## Calculated volume per atom and density of states near the Fermi level of crystals of three elements

The table lists the volume per atom and density of states near the Fermi level of 7 crystals of three elements, calculated with revTPSS in VASP.

| crystal | structure | volume per atom (Å³) | DOS within 0.2 eV of the Fermi level (states/eV per atom) |
|---|---|---|---|
| LaIr3Si2 | P6/mmm | 16.571 | 0.309 |
| BaBiO3 | Fm-3m | 16.867 | 0.104 |
| NbAl6W | P4/mmm | 15.259 | 0.401 |
| TaNb3N4 | R-3m | 10.684 | 0.436 |
| In2SbP | P3m1 | 30.276 | 0.052 |
| Ge3Sn5Pb2 | Cm | 31.969 | 0.115 |
| GaFe2Co | F-43m | 11.238 | 0.822 |

There is a general tendency for the volume per atom to be smaller in crystals where the density of states near the Fermi level is higher. Ge3Sn5Pb2 and BaBiO3 break the pattern. Ge3Sn5Pb2 has the higher density of states near the Fermi level, 0.115 states/eV per atom to 0.104 states/eV per atom, but its volume per atom is larger, 31.969 Å³ to 16.867 Å³. The largest volume per atom in the table belongs to Ge3Sn5Pb2 (31.969 Å³), the smallest to TaNb3N4 (10.684 Å³).